For 10 crystals of space group P-3m1 that contain carbon, the product of resistivity and mean free path, lattice parameter a and density of states near the Fermi level were computed with r2SCAN in the unnamed plane-wave code, and the results appear in the table.

```json
[
  {"crystal": "ZrHf2C3", "resistivity × mean free path (×10⁻¹⁶ Ω m²)": 28.8, "a (Å)": 3.2983, "DOS within 0.2 eV of the Fermi level (states/eV per atom)": 0.123},
  {"crystal": "Zr2TiC3", "resistivity × mean free path (×10⁻¹⁶ Ω m²)": 28.0, "a (Å)": 3.2532, "DOS within 0.2 eV of the Fermi level (states/eV per atom)": 0.133},
  {"crystal": "Hf2TaC2N", "resistivity × mean free path (×10⁻¹⁶ Ω m²)": 13.3, "a (Å)": 3.2200, "DOS within 0.2 eV of the Fermi level (states/eV per atom)": 0.225},
  {"crystal": "Zr2TaC3", "resistivity × mean free path (×10⁻¹⁶ Ω m²)": 13.5, "a (Å)": 3.2635, "DOS within 0.2 eV of the Fermi level (states/eV per atom)": 0.233},
  {"crystal": "Ti2NbC3", "resistivity × mean free path (×10⁻¹⁶ Ω m²)": 12.6, "a (Å)": 3.1032, "DOS within 0.2 eV of the Fermi level (states/eV per atom)": 0.261},
  {"crystal": "ZrHf2CN2", "resistivity × mean free path (×10⁻¹⁶ Ω m²)": 8.9, "a (Å)": 3.2431, "DOS within 0.2 eV of the Fermi level (states/eV per atom)": 0.265},
  {"crystal": "Hf2CN", "resistivity × mean free path (×10⁻¹⁶ Ω m²)": 14.3, "a (Å)": 3.1861, "DOS within 0.2 eV of the Fermi level (states/eV per atom)": 0.269},
  {"crystal": "TiNb2C3", "resistivity × mean free path (×10⁻¹⁶ Ω m²)": 9.3, "a (Å)": 3.1381, "DOS within 0.2 eV of the Fermi level (states/eV per atom)": 0.314},
  {"crystal": "Nb3C2", "resistivity × mean free path (×10⁻¹⁶ Ω m²)": 12.5, "a (Å)": 3.1654, "DOS within 0.2 eV of the Fermi level (states/eV per atom)": 0.515},
  {"crystal": "VMoC2", "resistivity × mean free path (×10⁻¹⁶ Ω m²)": 7.5, "a (Å)": 2.9062, "DOS within 0.2 eV of the Fermi level (states/eV per atom)": 0.757}
]
```

Where the density of states near the Fermi level was higher, the product of resistivity and mean free path was usually smaller. One exception was Hf2CN compared with Hf2TaC2N. Its density of states near the Fermi level was higher, at 0.269 states/eV per atom versus 0.225 states/eV per atom, but its product of resistivity and mean free path, at 14.3 ×10⁻¹⁶ Ω m², was larger than the 13.3 ×10⁻¹⁶ Ω m² of Hf2TaC2N.